We calculated the mean nearest-neighbour distance and band gap of 20 crystals of space group I4_1/a with PBE, using VASP 6.6.1, and collect the results in the table below.

| crystal | mean nearest-neighbour distance (Å) | band gap (eV) |
|---|---|---|
| ScNbO4 | 1.94 | 3.3 |
| BaWO4 | 1.97 | 4.6 |
| SrAu2O4 | 2.11 | 1.5 |
| HfGeO4 | 1.85 | 4.1 |
| YCrO4 | 1.83 | 0.0 |
| HfNbO4 | 2.01 | 0.0 |
| SnSiO4 | 1.74 | 1.7 |
| NbO2 | 1.96 | 0.2 |
| YVO4 | 1.84 | 2.7 |
| Li4AsH | 1.98 | 1.0 |
| ZnCdF4 | 2.02 | 3.3 |
| ZrHfO4 | 2.06 | 4.3 |
| HfSiO4 | 1.74 | 4.8 |
| LaNbO4 | 1.98 | 4.1 |
| ZrTiO4 | 1.91 | 3.1 |
| KTcO4 | 1.91 | 3.4 |
| ZrGeO4 | 1.85 | 3.8 |
| NiCu2O4 | 1.88 | 0.0 |
| KIO4 | 1.98 | 2.3 |
| WPbO4 | 1.95 | 3.3 |

Within this set, the band gap and the mean nearest-neighbour distance show no clear relation to each other.